We used SIESTA with LDA to calculate the elastic constant C12, density, elastic constant C44 and transverse speed of sound of 8 crystals that contain palladium. The table shows the values.

```
crystal	structure	C12 (GPa)	density (g/cm³)	C44 (GPa)	transverse speed of sound (km/s)
PdIr3	Cu3Au type	284.0	20.387	200	2.8
NiPd3	Cu3Au type	203.1	11.856	102	2.5
Au3Pd	P-6m2	197.6	18.020	24	1.4
AlPd	CsCl type	158.0	8.046	90	2.7
Ag3Pd	P-6m2	139.2	11.469	35	2.1
ZnPd	P4/mmm	125.0	10.831	103	2.4
CaPd	CsCl type	64.9	6.161	35	2.0
YPdBi	half-Heusler	64.7	9.423	45	2.2
```

The density tends to be higher in crystals whose elastic constant C12 is higher. Compare AlPd and ZnPd. The elastic constant C12 is 158.0 GPa for AlPd and 125.0 GPa for ZnPd. The density of AlPd, 8.046 g/cm³, is nevertheless lower than that of ZnPd, 10.831 g/cm³. At 20.387 g/cm³, the density of PdIr3 is the highest in the set. The density of CaPd is the lowest, at 6.161 g/cm³.